For 8 crystals that contain nitrogen we have calculated the electronic permittivity, effective electron mass and birefringence with PBEsol, using Quantum ESPRESSO 7.5, and the results are collected in the following table. All crystal structures were first relaxed with a different method, namely PBE, and then used in these calculations. The mean atomic mass in the table is not a result of the calculations. It follows directly from the formula.

```
crystal	electronic relative permittivity	electron mass (mₑ)	mean atomic mass (u)	birefringence, extraordinary less ordinary index
CaCN2 (R-3m)	3.4	0.612	20.0	0.503
AlN (wurtzite)	4.6	0.290	20.5	0.053
GaAlN2 (P3m1)	5.2	0.224	31.2	0.039
BN (wurtzite)	4.6	0.412	12.4	0.037
H4NF (P6_3mc)	1.8	0.634	6.2	0.001
Mg4HfN4 (P-43m)	5.7	0.342	36.9	0.000
Y2InN3 (P-3m1)	9.3	0.421	55.8	-0.064
ScInN2 (R-3m)	9.3	0.400	46.9	-0.070
```

Of all the crystals in the table, CaCN2 has the highest birefringence, 0.503, and ScInN2 the lowest, -0.070. The electronic permittivity tends to run against the birefringence. Crystals whose birefringence is higher mostly show a lower electronic permittivity, though not in every case. One departure from the rule is found in AlN, whose birefringence of 0.053 is higher than the 0.001 of H4NF, while its electronic permittivity of 4.6 is higher than the 1.8 of H4NF.